**Table of shear modulus, maximum zone-centre phonon frequency without LO shift and bulk modulus for crystals that contain oxygen**

For 10 crystals that contain oxygen, the shear modulus, maximum zone-centre phonon frequency without LO shift and bulk modulus were calculated with SevenNet-0. The calculations were run in SevenNet, and the results are collected in the table.

| crystal | shear modulus (GPa) | max. phonon at Γ, no LO shift (cm⁻¹) | bulk modulus (GPa) |
|---|---|---|---|
| HfNbO4 (P2_1/c) | 62 | 611.28 | 204 |
| Mg4ScAlO7 (P6_3/mmc) | 57 | 730.90 | 135 |
| MgZnO2 (P3m1) | 44 | 575.99 | 124 |
| La5YO9 (P3m1) | 24 | 505.77 | 112 |
| La2SiGeO7 (Cm) | 35 | 930.36 | 106 |
| ZnSnBi2O6 (R3) | 27 | 583.60 | 84 |
| ZnCdSi2O6 (C2/c) | 40 | 987.22 | 80 |
| BeMoO4 (I-4) | 23 | 979.49 | 73 |
| NaBiO2 (R-3m) | 30 | 391.85 | 61 |
| NaSn2HO5 (Cm) | 24 | 3618.98 | 53 |

Of all crystals in the table, NaSn2HO5 has the lowest bulk modulus (53 GPa) and HfNbO4 the highest (204 GPa). When the crystals are compared by shear modulus, those with the higher values are mostly found to have a higher bulk modulus too. An exception is found for ZnCdSi2O6 and La5YO9: the shear modulus of ZnCdSi2O6 is higher (40 GPa against 24 GPa), yet its bulk modulus is lower (80 GPa against 112 GPa).